Calculated work function, surface energy and density of states near the Fermi level for films with (110) faces

Let's start with the table. It has 9 films with (110) faces, and the work function, surface energy and density of states near the Fermi level for each come from calculations with PBE in VASP.

| crystal | crystal structure | film | work function (eV) | surface energy (J/m²) | DOS within 0.2 eV of the Fermi level (states/eV per atom) |
|---|---|---|---|---|---|
| Ti2Nb5(110) | C2/m | 13.5 Å | 4.121 | 2.15 | 1.54 |
| MnAl2Ni(110) | P4/mmm | 5.9 Å | 4.657 | 1.80 | 0.79 |
| WMoSi4(110) | P4/mmm | 6.8 Å | 4.252 | 2.21 | 0.64 |
| NbMo(110) | CsCl type | 11.4 Å | 4.443 | 2.56 | 0.86 |
| YAlSi(110) | Cmcm | 14.9 Å | 3.984 | 1.40 | 0.46 |
| Ca(110) | fcc | 9.8 Å | 2.828 | 0.53 | 1.38 |
| CdAuSb(110) | half-Heusler | 4.7 Å | 4.160 | 0.45 | 0.27 |
| InSe(110) | rock salt | 4.2 Å | 4.940 | 0.24 | 0.51 |
| ZnPb(110) | CsCl type | 7.8 Å | 3.959 | 0.30 | 0.53 |

For work function, the two ends are InSe(110) at 4.940 eV and Ca(110) at 2.828 eV. If you try to match surface energy against work function, nothing systematic comes out here.